For 9 films that contain fluorine, I calculated the electron affinity, surface energy and mean nearest-neighbour distance with WC as implemented in SIESTA. The results are collected in the following table.

| crystal | crystal structure | film | electron affinity (eV) | surface energy (J/m²) | mean nearest-neighbour distance (Å) |
|---|---|---|---|---|---|
| SrF2(311) | fluorite | 10.6 Å | 0.690 | 1.056 | 2.3630 |
| LaOF(11-20) | R-3m | 8.0 Å | 0.370 | 0.968 | 2.3619 |
| Na2LiF3(10-10) | P-3m1 | 8.2 Å | 1.089 | 0.813 | 2.0509 |
| ZnSnF6(10-10) | R-3 | 7.6 Å | 6.236 | 0.766 | 1.9560 |
| ZnF2(110) | rutile | 10.0 Å | 4.853 | 0.570 | 1.9920 |
| LuF3(11-20) | P-3m1 | 7.7 Å | 1.732 | 0.507 | 2.1381 |
| LiAgF2(100) | Pmn2_1 | 9.4 Å | 4.895 | 0.394 | 1.9574 |
| CaHgI2F2(11-20) | R-3m | 5.9 Å | 3.720 | 0.290 | 2.4566 |
| Cs4PF(100) | Pmn2_1 | 5.7 Å | 0.416 | 0.189 | 2.8420 |

As a rule, though with some exceptions, I find a smaller electron affinity for crystals whose mean nearest-neighbour distance is larger. The tendency does not hold for CaHgI2F2(11-20) and LaOF(11-20). The mean nearest-neighbour distance of CaHgI2F2(11-20) is larger (2.4566 Å, against 2.3619 Å for LaOF(11-20)). Its electron affinity is larger (3.720 eV, against 0.370 eV). The smallest electron affinity in this set is that of LaOF(11-20) (0.370 eV), and the largest is that of ZnSnF6(10-10) (6.236 eV).